**Properties of crystals of space group P-1: lattice parameter b, mean nearest-neighbour distance and band gap**

Listed here are lattice parameter b, mean nearest-neighbour distance and band gap for 15 crystals of space group P-1. The values were obtained from calculations with PBE in SIESTA 5.4.2.

```
crystal	b (Å)	mean nearest-neighbour distance (Å)	band gap (eV)
Hf4ZnAl2Ga4Ag	5.27	2.76	0.000
AlCu	6.38	2.47	0.000
Hf4ZnAl4Ga2Ag	5.27	2.77	0.000
TaW12Mo	5.29	2.75	0.000
VW2MoSi8	6.42	2.59	0.000
Hf4ZnAlGa5Ag	5.26	2.77	0.000
MnP4	5.86	2.23	0.380
KMoS2	7.01	2.58	0.853
SiGe2SnO8	5.39	1.87	0.923
MgGe2O5	5.60	1.86	2.023
CaGe2O5	5.65	1.88	2.162
Zn2AsHO5	5.85	1.64	2.309
SrCaMg2O8	5.24	1.76	2.792
La4ScIn3O12	5.99	2.21	3.127
La4Sc3InO12	5.88	2.17	4.042
```

Where the band gap is larger, the mean nearest-neighbour distance is usually smaller. One exception is given by La4ScIn3O12 and MgGe2O5, with values of band gap of 3.127 eV and 2.023 eV and values of mean nearest-neighbour distance of 2.21 Å and 1.86 Å. Here the crystal with the larger band gap, La4ScIn3O12, has the larger mean nearest-neighbour distance. A further exception is given by La4Sc3InO12 and Zn2AsHO5: the band gap of La4Sc3InO12 is larger (4.042 eV against 2.309 eV), yet its mean nearest-neighbour distance is larger (2.17 Å against 1.64 Å).